## Table of maximum atomic spin moment and maximum gap near the Fermi level for point defects in crystals that contain oxygen

The table lists maximum atomic spin moment and maximum gap near the Fermi level for 6 point defects in crystals that contain oxygen, calculated with LDA in GPAW 26.7.0. Relaxation of the structures had been done earlier, with PBEsol.

\begin{tabular}{lrrrr}
\hline
crystal & crystal structure & defect & max. spin moment of an atom (μB) & max. gap near the Fermi level (eV) \\
\hline
Mg3ZnSn2O8 & R-3m & Al-doped, cell of 28 atoms & 0.1 & 1.5 \\
B2O3 & P3\_121 & B interstitial, cell of 46 atoms & 0.1 & 1.8 \\
Ga2O3 & R-3c & Zn-doped, cell of 40 atoms & 0.1 & 2.5 \\
La5LuO9 & Cm & 5.56\% N & 0.2 & 2.9 \\
Ba4Ta2O9 & P6\_3/m & Ba vacancy (site 1 of 3), cell of 29 atoms & 0.3 & 3.8 \\
SiO2 & P3\_221 & 5.56\% N & 0.3 & 4.2 \\
\hline
\end{tabular}

Of all entries, SiO2 with 5.56% N reaches the largest maximum gap near the Fermi level, 4.2 eV, while Al-doped Mg3ZnSn2O8 has the smallest maximum gap near the Fermi level, 1.5 eV. On the whole, the maximum atomic spin moment is larger for crystals whose maximum gap near the Fermi level is larger.